### Density of states near the Fermi level and work function computed for films that contain silicon

The table lists the density of states near the Fermi level and work function of 6 films that contain silicon, calculated with vdW-DF-cx in VASP. These calculations start from structures relaxed with PBE.

\begin{tabular}{lrrrr}
\hline
crystal & crystal structure & film & DOS within 0.2 eV of the Fermi level (states/eV per atom) & work function (eV) \\
\hline
Fe3Si2Pb(10-10) & – & 7 Å, Pb at the surface & 1.038 & 4.4 \\
TiSi(010) & Cmmm & 10.5 Å & 0.704 & 3.8 \\
TaW2MoSi8(100) & – & 9 Å, Ta at the surface & 0.531 & 4.3 \\
CoNi3Si4(100) & P2\_1/m & 7.7 Å & 0.479 & 5.2 \\
WMoSi4(100) & – & 9 Å, Mo at the surface & 0.479 & 4.5 \\
Ni2SiGe(100) & Pmn2\_1 & 10.2 Å & 0.393 & 4.8 \\
\hline
\end{tabular}

CoNi3Si4(100) has the largest work function in the table, 5.2 eV, and TiSi(010) has the smallest work function, 3.8 eV. There is a tendency for the density of states near the Fermi level to be lower when the work function is larger. Fe3Si2Pb(10-10) and TiSi(010) go against this tendency. Fe3Si2Pb(10-10) has the larger work function (4.4 eV against 3.8 eV), yet its density of states near the Fermi level is higher: 1.038 states/eV per atom against 0.704 states/eV per atom.